Here we collect 6 crystals of three elements and list their reflectance at 589 nm, extinction coefficient at 589 nm, refractive index at 193 nm and mean nearest-neighbour distance. All values were calculated with rMS-RPBEl, using VASP.

| crystal | reflectance at 589 nm (%) | extinction coefficient at 589 nm | refractive index at 193 nm | mean nearest-neighbour distance (Å) |
|---|---|---|---|---|
| SiSnAs2 (I-42d) | 58.21 | 3.6 | 0.95 | 2.5113 |
| NbCo2Ag (Heusler) | 55.01 | 3.3 | 1.09 | 2.5950 |
| NbCo2Ag (Pm-3m) | 60.37 | 3.9 | 1.15 | 2.5484 |
| CdSiAs2 (I-42d) | 43.47 | 0.9 | 1.33 | 2.4520 |
| FeRuSi4 (P4/mmm) | 43.05 | 1.8 | 2.53 | 2.3603 |
| FeRuSi4 (Pmma) | 42.49 | 1.7 | 2.53 | 2.3397 |

In most cases, going to a crystal with a higher refractive index at 193 nm brings a smaller mean nearest-neighbour distance. NbCo2Ag (Heusler) and SiSnAs2 run against this: NbCo2Ag (Heusler) has the higher refractive index at 193 nm (1.09 against 0.95), yet its mean nearest-neighbour distance is larger (2.5950 Å against 2.5113 Å).